Calculations with PET-MAD-S 1.6, carried out in UPET, provided the mean nearest-neighbour distance and density of the 9 crystals of space group R-3m that contain fluorine given in the table. The mean atomic mass depends only on the chemical formula and is therefore not a result of the calculations.

```
crystal,mean atomic mass (u),mean nearest-neighbour distance (Å),density (g/cm³)
NaLiSb2F12,31.34,1.9259,3.18
Cu2PF,44.27,2.3258,5.92
Na6AlGaF12,23.13,2.0168,3.04
BaMgF4,39.60,2.2143,4.45
BaPbF6,57.31,2.1670,5.97
Ag2ClF,67.55,2.5566,6.36
LiScF4,21.31,2.0970,3.22
BaSnF6,46.25,2.0788,5.07
RbClF2,39.73,2.1154,3.47
```

In general, a higher density is accompanied by a larger mean nearest-neighbour distance. Counter to this tendency, the mean nearest-neighbour distance of BaSnF6 (2.0788 Å) is smaller than that of RbClF2 (2.1154 Å), even though the density of BaSnF6 is higher (5.07 g/cm³ vs 3.47 g/cm³). Of the crystals listed, Ag2ClF has the largest mean nearest-neighbour distance (2.5566 Å) and NaLiSb2F12 the smallest mean nearest-neighbour distance (1.9259 Å).